Below are the band gap and electron affinity of 8 films with (10-10) faces. All values come from calculations with PW91 in GPAW 26.7.0. Structures used here come from an earlier relaxation with PBE.

```
crystal	crystal structure	film	band gap (eV)	electron affinity (eV)
Al2GaB3P3N3(10-10)	P31m	14.3 Å	1.351	3.598
Ga5InAs3P3(10-10)	P31m	6.0 Å	0.999	4.532
ZnTe(10-10)	wurtzite	11.3 Å	1.546	3.728
MgTe(10-10)	wurtzite	4.0 Å	2.846	3.015
AlN(10-10)	–	14 Å, Al at the surface	2.701	2.979
CdTe(10-10)	wurtzite	12.1 Å	1.231	4.126
CdZnS2(10-10)	P6_3mc	10.4 Å	1.209	4.575
Al4InN5(10-10)	–	14 Å, In at the surface	0.714	4.026
```

The largest band gap in the table belongs to MgTe(10-10) (2.846 eV), the smallest to Al4InN5(10-10) (0.714 eV). The electron affinity and the band gap tend to move in opposite directions: crystals with a larger electron affinity mostly show a smaller band gap. Compare CdZnS2(10-10) and Al4InN5(10-10). Although the electron affinity of CdZnS2(10-10) is larger (4.575 eV against 4.026 eV), its band gap (1.209 eV) is larger than the 0.714 eV of Al4InN5(10-10).